Here are the mean nearest-neighbour distance and surface energy I calculated for 18 films with (110) faces, using MACE-MPA-0+D3(BJ) as implemented in MACE 0.3.16.

```
crystal        crystal structure    film  mean nearest-neighbour distance (Å)  surface energy (J/m²)
CsLi2Cl3(110)               Cmcm  21.9 Å                                 2.51                    0.2
ZnTe(110)            zinc blende   8.7 Å                                 2.62                    0.4
CdSe(110)            zinc blende   8.8 Å                                 2.62                    0.4
SrCaPCl(110)              P4/mmm   6.1 Å                                 2.87                    0.5
Na2S(110)           antifluorite   6.8 Å                                 2.76                    0.6
ZnS(110)             zinc blende   5.8 Å                                 2.29                    0.7
InP(110)             zinc blende   6.3 Å                                 2.53                    0.8
GaAs(110)            zinc blende  10.0 Å                                 2.45                    0.8
AlP(110)             zinc blende  13.6 Å                                 2.33                    1.1
GeSnO4(110)               I4_1md   4.7 Å                                 1.88                    1.2
Y2Si2O7(110)                C2/m  10.8 Å                                 1.74                    1.2
ZnO(110)             zinc blende   6.5 Å                                 1.93                    1.2
SiGeO4(110)               I4_1md   4.3 Å                                 1.75                    1.3
SnO2(110)                 rutile  13.5 Å                                 2.04                    1.4
ZrSiO4(110)             I4_1/amd   4.7 Å                                 1.74                    1.5
BP(110)              zinc blende   6.4 Å                                 1.88                    2.2
AlN(110)             zinc blende   7.8 Å                                 1.85                    2.6
NbN(110)                  I4_1md   5.1 Å                                 2.16                    3.4
```

The mean nearest-neighbour distance and the surface energy broadly run against each other here, so that a larger mean nearest-neighbour distance usually comes with a lower surface energy. Not every pair fits, though. NbN(110) has a mean nearest-neighbour distance of 2.16 Å and Y2Si2O7(110) one of 1.74 Å, so NbN(110) is the one with the larger mean nearest-neighbour distance, and still its surface energy of 3.4 J/m² is higher than the 1.2 J/m² of Y2Si2O7(110). For GeSnO4(110) and AlN(110) the mean nearest-neighbour distance is nearly the same, 1.88 Å against 1.85 Å, whereas the surface energy differs markedly, 1.2 J/m² against 2.6 J/m².